## Band gaps for crystals of space group P-6m2

The table holds calculated band gaps. It covers 13 crystals of space group P-6m2. The method is GLLB-SC, and the program is GPAW 26.7.0. The input structures had been relaxed with PBEsol. Unlike the other columns, the mean atomic mass needs no calculation. It is fixed by the formula.

```
crystal   mean atomic mass (u)  band gap (eV)
KSrCO3F                     29            8.8
SrCaO2                      40            6.5
Y2GaInO6                    46            4.7
Ba3SeS2                     93            4.3
Ba3Te2Se                   124            3.5
Mg2PCl                      29            3.5
MgZnO2                      30            3.0
KSr2AsI2                    91            2.8
Sc3AlN4                     27            2.6
Ca4Sb2Se                    69            2.3
CdZnS2                      60            1.4
SiC                         20            1.1
Pb3Te2Se                   159            1.1
```

The band gaps and the mean atomic masses in this table are not clearly related. The mean band gap is 6.0 eV for the 3 crystals that contain strontium. For the remaining crystals it is 2.8 eV.